Crystals of three elements and their calculated effective electron masses

Table 1 gives calculated values of effective electron masses for 6 crystals of three elements. The calculations used PBE and were run in CP2K 2026.2. The crystal structures were relaxed beforehand with PBEsol. Unlike the other columns, the mean atomic mass comes from the formula alone.

```json
[
  {"crystal": "MnAl2Te4 (Fmm2)", "mean atomic mass (u)": 88, "electron mass (mₑ)": 0.6},
  {"crystal": "SnPb5O8 (P4_22_12)", "mean atomic mass (u)": 92, "electron mass (mₑ)": 0.3},
  {"crystal": "MgTa2O6 (P4_2/mnm)", "mean atomic mass (u)": 54, "electron mass (mₑ)": 1.7},
  {"crystal": "ZrTiO4 (C2/m)", "mean atomic mass (u)": 34, "electron mass (mₑ)": 1.8},
  {"crystal": "LaY3O6 (P3m1)", "mean atomic mass (u)": 50, "electron mass (mₑ)": 0.9},
  {"crystal": "NbAlO4 (P-42_1m)", "mean atomic mass (u)": 31, "electron mass (mₑ)": 2.3}
]
```

NbAlO4 shows the largest effective electron mass in the table, with 2.3 mₑ. SnPb5O8 lies at the other end, with 0.3 mₑ. Where the effective electron mass is larger, the mean atomic mass is usually lower. The trend does not hold for MgTa2O6 relative to LaY3O6. The effective electron mass is larger for MgTa2O6 (1.7 mₑ) than for LaY3O6 (0.9 mₑ). The mean atomic mass of MgTa2O6 (54 u) is nonetheless higher than that of LaY3O6 (50 u).